**The band gap, elastic constant C12 and elastic constant C13 of crystals of space group R3m**

The following table gives calculated values for 8 crystals of space group R3m: the band gap, elastic constant C12 and elastic constant C13, obtained with PBEsol in GPAW.

| crystal | band gap (eV) | C12 (GPa) | C13 (GPa) |
|---|---|---|---|
| CaSiGe | 0.0 | 35.1 | 25.88 |
| Na2Li2SeS | 2.6 | 23.0 | 24.61 |
| Ba2HF3 | 4.0 | 36.6 | 35.68 |
| MgSnSeS | 0.4 | 40.9 | 47.43 |
| ZnGeN2 | 0.0 | 124.9 | 86.67 |
| BaTiO3 | 2.2 | 79.4 | 42.63 |
| MnInCl3 | 0.7 | 25.6 | 23.91 |
| ZnHgTeSe | 0.0 | 34.7 | 34.91 |

The highest elastic constant C12 belongs to ZnGeN2, at 124.9 GPa. The lowest elastic constant C12 belongs to Na2Li2SeS, at 23.0 GPa. There is a general trend in the table. When the elastic constant C13 is higher, the elastic constant C12 is in most cases higher as well. The trend does not hold for Na2Li2SeS and MnInCl3. Although Na2Li2SeS has the higher elastic constant C13, 24.61 GPa compared with 23.91 GPa, its elastic constant C12 of 23.0 GPa is lower than that of MnInCl3, 25.6 GPa.